**Crystals of four elements compared by formation energy and net spin moment per atom**

For 8 crystals of four elements, the table gives formation energy and net spin moment per atom. The values come from PBE calculations that I run in Quantum ESPRESSO 7.5. The column with the mean atomic mass needs no calculation beyond the formula.

```
crystal      structure  mean atomic mass (u)  formation energy (eV/atom)  net moment per atom (μB)
ZrMnOsW          I-4m2                 130.1                     -0.0612                      0.00
CdNi3Ge4S8          Pm                  52.2                     -0.1870                      0.07
CaNiPI             R3m                  64.2                     -0.7675                      0.09
NiH2SO5           C2/c                  19.2                     -1.1057                      0.22
SrCaRu2O6        Fm-3m                  42.6                     -1.7154                      0.36
AlFeBi2O6           R3                  59.7                     -1.6008                      0.50
LaCrSO2         P4/mmm                  51.0                     -1.9725                      0.59
Fe2CoNi2Pt3       Pmm2                 109.2                     -0.1869                      1.30
```

The formation energy ranges from -1.9725 eV/atom for LaCrSO2 up to -0.0612 eV/atom for ZrMnOsW. On the whole, the mean atomic mass rises with the formation energy: where the formation energy is higher, the mean atomic mass tends to be higher too. Against this tendency, NiH2SO5 has a higher formation energy than LaCrSO2 (-1.1057 eV/atom against -1.9725 eV/atom) and yet a lower mean atomic mass (19.2 u against 51.0 u). Of the crystals in the table, 4 contain oxygen. Their mean formation energy is -1.5986 eV/atom, against -0.3006 eV/atom for the others. Nearly the same formation energy, -0.1870 eV/atom for CdNi3Ge4S8 and -0.1869 eV/atom for Fe2CoNi2Pt3, comes here with clearly different values of mean atomic mass: 52.2 u and 109.2 u.